Collected here are 9 crystals of space group F222 together with their volume per atom and density, as calculated in UPET with PET-OMat-S. Unlike the other columns, the mean atomic mass is not calculated but taken from the chemical formula.

| crystal | volume per atom (Å³) | density (g/cm³) | mean atomic mass (u) |
|---|---|---|---|
| TiVSi4 | 13.46 | 4.340 | 35.19 |
| ZrVSi4 | 14.76 | 4.771 | 42.42 |
| ZrHfSi4 | 16.52 | 6.402 | 63.68 |
| Ta2Si3Ge | 16.51 | 8.697 | 86.46 |
| VSiGe | 13.81 | 6.078 | 50.55 |
| TiNbSi4 | 14.50 | 4.832 | 42.19 |
| AlIn2Sb2As | 25.22 | 6.311 | 95.84 |
| TiTaSi4 | 14.45 | 6.535 | 56.86 |
| ScVAl2Sb2 | 19.54 | 5.572 | 65.56 |

Crystals with a larger volume per atom tend to have a higher mean atomic mass as well. ZrVSi4 and TiTaSi4 provide a counterexample. The volume per atom of ZrVSi4 is larger (14.76 Å³ against 14.45 Å³), but the mean atomic mass of ZrVSi4 is lower (42.42 u against 56.86 u).

Another counterexample follows from comparing TiNbSi4 with VSiGe. Although the volume per atom of TiNbSi4 is larger (14.50 Å³ against 13.81 Å³), the mean atomic mass of TiNbSi4 is lower, with 42.19 u compared with 50.55 u for VSiGe. If we separate the 3 crystals that contain titanium from the rest, their mean volume per atom is 14.14 Å³, compared with 17.73 Å³ for the rest. In TiVSi4 13.46 Å³, TiNbSi4 14.50 Å³, TiTaSi4 14.45 Å³, the steps down the group do not move the volume per atom consistently one way.